## Calculated density of states near the Fermi level and Fermi velocity of crystals that contain phosphorus

We calculated the density of states near the Fermi level and Fermi velocity of 7 crystals that contain phosphorus with TPSS, using Quantum ESPRESSO 7.5. The results are listed below. The crystal structures were relaxed beforehand, with PBEsol. A note on the mass column. No calculation is needed for it. It comes from the chemical formula alone.

```
crystal    structure  DOS within 0.2 eV of the Fermi level (states/eV per atom)  mean atomic mass (u)  mean Fermi velocity (×10⁵ m/s)
WP           WC type                                                       0.38                107.41                           6.811
TaNbP2         P-6m2                                                       0.16                 83.95                           3.968
MoP        NiAs type                                                       0.42                 63.46                           5.944
MoP      zinc blende                                                       0.70                 63.46                           2.766
MoP         P6_3/mmc                                                       0.96                 63.46                           3.915
MoP        rock salt                                                       1.20                 63.46                           3.888
MoP          WC type                                                       0.38                 63.46                           6.299
```

Now compare Fermi velocity and density of states near the Fermi level. Crystals with a higher Fermi velocity mostly have a lower density of states near the Fermi level. This is a tendency, not a strict rule. Here is a case that breaks the rule. WP has a Fermi velocity of 6.811 ×10⁵ m/s, TaNbP2 one of 3.968 ×10⁵ m/s. So the Fermi velocity is higher for WP. Its density of states near the Fermi level is 0.38 states/eV per atom, though, and that is higher than 0.16 states/eV per atom for TaNbP2.

In this set, WP has the highest Fermi velocity: 6.811 ×10⁵ m/s. MoP (zinc blende) lies at the other end, with 2.766 ×10⁵ m/s. The Fermi velocity of TaNbP2 is 3.968 ×10⁵ m/s. That of MoP (P6_3/mmc) is 3.915 ×10⁵ m/s, almost the same. The density of states near the Fermi level values are 0.16 states/eV per atom and 0.96 states/eV per atom. These differ clearly.